### Volume per atom and formation energy of crystals of three elements

The table below gathers 14 crystals of three elements and gives their volume per atom and formation energy, all calculated with WC in SIESTA 5.4.2.

```
crystal   structure  volume per atom (Å³)  formation energy (eV/atom)
In3SbN2       I-4m2                  21.2                      0.0986
Li2P2C       I4/mmm                  23.9                      0.0820
GaIn3Sb4       Pmm2                  33.6                     -0.0795
NaAlSi       P4/nmm                  20.7                     -0.1104
Al4CuW       I4/mmm                  17.7                     -0.1147
NaAlGe       P4/nmm                  21.3                     -0.2218
GaIn3As4      P-43m                  27.3                     -0.2336
NiRuSi4        R-3m                  14.1                     -0.3635
Al2CuSe4     spinel                  20.7                     -0.6455
CdHgO2         R-3m                  16.3                     -0.7799
Ti2InC     P6_3/mmc                  14.8                     -0.7845
Mn3Hg2O8       C2/m                  11.4                     -1.5741
TiWO5          Pmm2                  13.1                     -2.5080
SrHfO3         R-3c                  13.5                     -3.5682
```

- In most cases, the crystals with the higher formation energy are also the ones with the larger volume per atom.
- The comparison between In3SbN2 and GaIn3As4 breaks the pattern. The formation energy is 0.0986 eV/atom for In3SbN2 and -0.2336 eV/atom for GaIn3As4, but the volume per atom of In3SbN2, 21.2 Å³, is smaller than the 27.3 Å³ found for GaIn3As4.
- A second exception involves NaAlSi and NaAlGe: NaAlSi has the higher formation energy, -0.1104 eV/atom against -0.2218 eV/atom, yet its volume per atom is smaller, at 20.7 Å³ compared with 21.3 Å³ for NaAlGe.
- Averaged over the 4 crystals that contain oxygen, the formation energy comes to -2.1075 eV/atom. The remaining crystals average -0.2373 eV/atom.
- SrHfO3 has the lowest formation energy in the table (-3.5682 eV/atom), and In3SbN2 the highest (0.0986 eV/atom).